Computed values of band gap, refractive index at 193 nm and volume per atom for crystals that contain carbon

For 6 crystals that contain carbon, the band gap, refractive index at 193 nm and volume per atom were calculated with BEEF-vdW, using VASP 6.6.1, and are given below.

| crystal | band gap (eV) | refractive index at 193 nm | volume per atom (Å³) |
|---|---|---|---|
| CdCN2 (R-3m) | 2.335 | 2.17 | 13.99 |
| ZnCdC2N4 (P-3m1) | 2.244 | 2.13 | 12.57 |
| ZnCdC2N4 (R-3m) | 2.249 | 2.08 | 12.57 |
| ZnCN2 (R-3m) | 2.148 | 2.01 | 11.18 |
| Se2C (P6_3/mmc) | 0.000 | 0.44 | 17.35 |
| Se2C (CdI2 type) | 0.000 | 0.38 | 17.76 |

Where the refractive index at 193 nm was higher, the band gap was usually larger too. The tendency did not hold for ZnCdC2N4 (P-3m1) and ZnCdC2N4 (R-3m). ZnCdC2N4 (P-3m1) had a refractive index at 193 nm of 2.13 and a band gap of 2.244 eV, while ZnCdC2N4 (R-3m) had 2.08 and 2.249 eV, so the higher refractive index at 193 nm came with the smaller band gap.

The 3 crystals that contain cadmium had a mean refractive index at 193 nm of 2.13, the others one of 0.94. The calculated refractive index at 193 nm was highest for CdCN2 (2.17) and lowest for Se2C (CdI2 type) (0.38).